The table lists the change in volume per atom, substitution energy and distance to the site's neighbours of 8 indium-doped crystals, all calculated with PET-MAD-S 1.6 in UPET.

| crystal | crystal structure | defect | change in volume (%) | substitution energy (eV) | mean distance to neighbours (Å) |
|---|---|---|---|---|---|
| Sc3AlN4 | I4/mmm | In-doped, cell of 32 atoms | 2.408 | 2.5 | 2.3030 |
| Hf6NiSb2 | P-62m | In-doped, cell of 27 atoms | 0.125 | 1.2 | 2.9897 |
| ThGeSe | I4/mmm | In-doped, cell of 30 atoms | 0.854 | 0.8 | 3.0789 |
| YSi2 | P6/mmm | In-doped, cell of 24 atoms | 2.562 | 0.7 | 2.5093 |
| Si3GeSn | R3m | In-doped, cell of 30 atoms | -0.021 | 0.3 | 2.5461 |
| GaAl3As4 | Pm | In-doped, cell of 32 atoms | 1.358 | 0.2 | 2.6144 |
| Cu3Se2 | P-42_1m | In-doped, cell of 30 atoms | 3.176 | -0.3 | 2.7091 |
| HgCdTe2 | P3m1 | In-doped, cell of 36 atoms | 0.294 | -0.7 | 2.8333 |

The substitution energy spans from In-doped HgCdTe2, at -0.7 eV, to In-doped Sc3AlN4, at 2.5 eV. Sorting by substitution energy does not put the distance to the site's neighbours in any recognisable order.